Listed below are 7 point defects in crystals that contain fluorine together with their maximum gap near the Fermi level and maximum atomic spin moment. The values come from PBE+D3(BJ) calculations performed in Quantum ESPRESSO.

```
crystal  crystal structure                                     defect  max. gap near the Fermi level (eV)  max. spin moment of an atom (μB)
AsPN2F4                 Cm                  O-doped, cell of 24 atoms                                 2.6                              0.13
BaSnF4              P4/nmm                 Ga-doped, cell of 24 atoms                                 1.4                              0.14
SbAsF6                  Pm                 Ge-doped, cell of 32 atoms                                 2.8                              0.14
BiF5                  I4/m  F vacancy (1-fold site), cell of 23 atoms                                 3.4                              0.27
SbOF                  Pnma                  S-doped, cell of 24 atoms                                 2.6                              0.39
KNaGeF6              F-43m                                    16.7% O                                 3.5                              0.75
PbF4                I4/mmm               Pb vacancy, cell of 24 atoms                                 0.9                              0.97
```

The maximum gap near the Fermi level is largest for KNaGeF6 with 16.7% O and smallest for the Pb vacancy in PbF4, with values of 3.5 eV and 0.9 eV respectively. No clear relation between the maximum atomic spin moment and the maximum gap near the Fermi level is apparent in this table.